## Minimum direct gaps for a set of crystals of space group R3

The table lists the minimum direct gaps of 18 crystals of space group R3, calculated with G0W0@PBE in VASP. All structures were first relaxed with PBE, a method other than the one used here. The mean atomic mass in the table is not a result of the calculations. It follows directly from the chemical formula.

```
crystal    mean atomic mass (u)  minimum direct gap (eV)
ScAl5N6                   21.99                    5.211
Mg2TiGeO6                 26.51                    5.351
Al3InO6                   29.18                    5.647
Li2ZrMoO6                 29.70                    4.166
Li2ZrTeO6                 32.87                    5.221
AlGa3O6                   33.21                    5.070
Al2GaInO6                 33.45                    4.985
ScGa3O6                   35.01                    4.744
Mg2HfSiO6                 35.12                    6.945
Li3SI                     35.96                    5.068
Mg2ZrTiS6                 38.01                    2.450
Li2NbBiO6                 41.18                    2.555
LiTi2SbS6                 41.68                    1.410
AlGaIn2O6                 42.23                    3.430
AlIn3O6                   46.74                    2.924
K3SI                      55.25                    3.489
LaScBi2O6                 69.78                    4.054
Ag3SI                     96.51                    1.342
```

The largest minimum direct gap in the table belongs to Mg2HfSiO6, at 6.945 eV, and the smallest minimum direct gap to Ag3SI, at 1.342 eV. In most cases, the crystals with the larger minimum direct gap have the lower mean atomic mass. A departure from this pattern appears for Mg2HfSiO6 and Li2ZrMoO6. The minimum direct gap is larger for Mg2HfSiO6 (6.945 eV) than for Li2ZrMoO6 (4.166 eV), yet the mean atomic mass is higher for Mg2HfSiO6 (35.12 u) than for Li2ZrMoO6 (29.70 u). For the 5 crystals that contain sulfur, the mean minimum direct gap is 2.752 eV. The remaining crystals average 4.639 eV.